## Survey of mean nearest-neighbour distance and density of states near the Fermi level across sheets that contain hafnium

Listed below are 11 sheets that contain hafnium together with their mean nearest-neighbour distance and density of states near the Fermi level, each obtained from a rev-vdW-DF2 calculation in VASP.

| crystal | form | mean nearest-neighbour distance (Å) | DOS within 0.2 eV of the Fermi level (states/eV per atom) |
|---|---|---|---|
| HfSnSe4 | 3 layers | 2.6935 | 0.28 |
| Hf2TeSe2S | 2 layers | 2.6364 | 0.13 |
| HfSnTe2S2 | 2 layers | 2.6636 | 0.17 |
| HfTe2 | 2 layers | 2.8846 | 0.28 |
| Hf3Te2Se2S2 | 2 layers | 2.6312 | 0.17 |
| HfTeS | 2 layers | 2.6451 | 0.13 |
| HfVTe2S2 | single layer | 2.5468 | 0.63 |
| HfTaSe2S2 | single layer | 2.5323 | 0.36 |
| HfTeSe | turned 180°, Se over Hf | 2.7415 | 0.25 |
| HfPtTeSe3 | single layer | 2.5824 | 0.30 |
| HfTaTe4 | 4 layers | 2.8259 | 0.51 |

Within this set, knowing the density of states near the Fermi level of a crystal says little about its mean nearest-neighbour distance.